Computed maximum zone-centre phonon frequency without LO shift, elastic constant C13, Poisson's ratio and transverse speed of sound of crystals of three elements

Below are the maximum zone-centre phonon frequency without LO shift, elastic constant C13, Poisson's ratio and transverse speed of sound of 12 crystals of three elements. None of these numbers are measured. They come from SevenNet-0 calculations done in SevenNet 0.13.0.

```
crystal   structure  max. phonon at Γ, no LO shift (cm⁻¹)  C13 (GPa)  Poisson's ratio  transverse speed of sound (km/s)
Al3P2N         P3m1                                   656      76.64           0.3422                               3.8
Ta2NbN3          P3                                   615     234.58           0.3735                               2.6
GaBP2           R3m                                   595      68.54           0.3318                               3.2
MgCo7O8        P3m1                                   499      80.57           0.3897                               2.3
Al5CuAg       P-6m2                                   312      76.82           0.3887                               2.2
TaNbCo4       P-6m2                                   300     169.76           0.3912                               2.1
Mg4TeSe3       P3m1                                   288      27.39           0.3308                               2.2
MgFeGe        P-62m                                   258      74.95           0.3253                               2.5
Ti2AlCu        P3m1                                   232      99.32           0.4242                               1.9
ScZn2Ge      P4/mmm                                   228      72.70           0.3927                               1.9
InNi2Sb       P-6m2                                   215      87.95           0.3857                               1.8
Ag6AuPd      P4/mmm                                   156      93.64           0.4167                               1.3
```

At the top end of the Poisson's ratio column sits Ti2AlCu with 0.4242. At the bottom end sits MgFeGe with 0.3253. Crystals with a higher transverse speed of sound tend to have a lower Poisson's ratio, though this is a tendency rather than a strict rule.

The trend does not hold everywhere. Al3P2N has a higher transverse speed of sound than MgFeGe (3.8 km/s vs. 2.5 km/s), and still its Poisson's ratio (0.3422) is higher than that of MgFeGe (0.3253). If you take only the 3 crystals that contain magnesium, their mean Poisson's ratio is 0.3486. For the others it is 0.3830.